VASP 6.6.1 calculations at the PBEsol level gave the ionisation energy, mean nearest-neighbour distance, minimum direct gap and electron affinity of 12 films with (11-20) faces shown in the table.

```json
[
  {"crystal": "AlSb(11-20)", "crystal structure": "wurtzite", "film": "6.5 Å", "ionisation energy (eV)": 5.05, "mean nearest-neighbour distance (Å)": 2.65, "minimum direct gap (eV)": 0.8, "electron affinity (eV)": 4.576},
  {"crystal": "Mg3Te2S(11-20)", "crystal structure": "P3m1", "film": "6.5 Å", "ionisation energy (eV)": 5.66, "mean nearest-neighbour distance (Å)": 2.57, "minimum direct gap (eV)": 2.4, "electron affinity (eV)": 3.314},
  {"crystal": "Al2SbAs(11-20)", "crystal structure": "P3m1", "film": "6.3 Å", "ionisation energy (eV)": 5.11, "mean nearest-neighbour distance (Å)": 2.50, "minimum direct gap (eV)": 0.8, "electron affinity (eV)": 4.593},
  {"crystal": "Mg3HgTe2S2(11-20)", "crystal structure": "P3m1", "film": "4.3 Å", "ionisation energy (eV)": 5.89, "mean nearest-neighbour distance (Å)": 2.48, "minimum direct gap (eV)": 2.6, "electron affinity (eV)": 3.281},
  {"crystal": "Zn4SeS3(11-20)", "crystal structure": "P3m1", "film": "9.6 Å", "ionisation energy (eV)": 5.96, "mean nearest-neighbour distance (Å)": 2.29, "minimum direct gap (eV)": 2.3, "electron affinity (eV)": 3.635},
  {"crystal": "NaTlF2(11-20)", "crystal structure": "R-3m", "film": "3.5 Å", "ionisation energy (eV)": 5.96, "mean nearest-neighbour distance (Å)": 2.24, "minimum direct gap (eV)": 4.2, "electron affinity (eV)": 1.803},
  {"crystal": "Al2InBP4(11-20)", "crystal structure": "P3m1", "film": "7.5 Å", "ionisation energy (eV)": 5.32, "mean nearest-neighbour distance (Å)": 2.21, "minimum direct gap (eV)": 1.3, "electron affinity (eV)": 4.017},
  {"crystal": "HgSnN2(11-20)", "crystal structure": "R3m", "film": "7.1 Å", "ionisation energy (eV)": 5.26, "mean nearest-neighbour distance (Å)": 2.05, "minimum direct gap (eV)": 0.5, "electron affinity (eV)": 4.892},
  {"crystal": "MgSnN2(11-20)", "crystal structure": "R3m", "film": "5.1 Å", "ionisation energy (eV)": 4.96, "mean nearest-neighbour distance (Å)": 1.99, "minimum direct gap (eV)": 0.3, "electron affinity (eV)": 4.808},
  {"crystal": "ZrSiC2(11-20)", "crystal structure": "P3m1", "film": "6.6 Å", "ionisation energy (eV)": 3.93, "mean nearest-neighbour distance (Å)": 1.94, "minimum direct gap (eV)": 0.3, "electron affinity (eV)": 3.701},
  {"crystal": "HfSiC2(11-20)", "crystal structure": "P3m1", "film": "5.0 Å", "ionisation energy (eV)": 3.73, "mean nearest-neighbour distance (Å)": 1.94, "minimum direct gap (eV)": 0.6, "electron affinity (eV)": 3.272},
  {"crystal": "AlGaO3(11-20)", "crystal structure": "R-3", "film": "7.3 Å", "ionisation energy (eV)": 7.07, "mean nearest-neighbour distance (Å)": 1.84, "minimum direct gap (eV)": 2.3, "electron affinity (eV)": 4.724}
]
```

For Mg3HgTe2S2(11-20) and NaTlF2(11-20), the ionisation energy is nearly the same (5.89 eV, 5.96 eV), whereas the minimum direct gap is 2.6 eV for Mg3HgTe2S2(11-20) and 4.2 eV for NaTlF2(11-20). There is a tendency for the minimum direct gap to be larger in crystals whose ionisation energy is higher. One exception is AlGaO3(11-20). Its ionisation energy is higher than that of Mg3HgTe2S2(11-20) (7.07 eV against 5.89 eV), but its minimum direct gap, 2.3 eV, is smaller than that of Mg3HgTe2S2(11-20), 2.6 eV. HgSnN2(11-20) and AlSb(11-20) also deviate from the trend: HgSnN2(11-20) has the higher ionisation energy (5.26 eV against 5.05 eV), but its minimum direct gap is smaller (0.5 eV against 0.8 eV). Of the crystals in the table, 3 contain sulfur. Their mean minimum direct gap is 2.4 eV, while that of the others is 1.2 eV.